For 8 sheets that contain antimony, the layer spacing and interlayer binding energy were calculated with MACE-MPA-0+D3(BJ) using MACE 0.3.16. The results are collected in the following table.

```
crystal                             form  layer spacing (Å)  binding energy of the two layers (J/m²)
Sb2Te3           turned 180°, Te over Te             11.147                                     0.28
Sb2Te2Se         turned 180°, Te over Se             10.826                                     0.27
BiSbTeSe2           parallel, Se over Se             10.645                                     0.20
BiSbTe3          turned 180°, Te over Bi             10.265                                     0.48
BiSbTe2Se        turned 180°, Te over Bi             10.030                                     0.42
BiSbTe2S         turned 180°, Te over Sb              9.973                                     0.39
InSbTe2Se        turned 180°, Te over In              9.641                                     0.45
ScSbTeSe2  parallel, Te over a deeper Se              9.511                                     0.50
```

A higher interlayer binding energy mostly goes together with a smaller layer spacing in this table. One departure from the trend concerns Sb2Te3 and BiSbTeSe2. With an interlayer binding energy of 0.28 J/m², Sb2Te3 lies above BiSbTeSe2 at 0.20 J/m², but its layer spacing, 11.147 Å, is larger than that of BiSbTeSe2, 10.645 Å. Of the crystals in the table, Sb2Te3 has the largest layer spacing at 11.147 Å, and ScSbTeSe2 the smallest at 9.511 Å.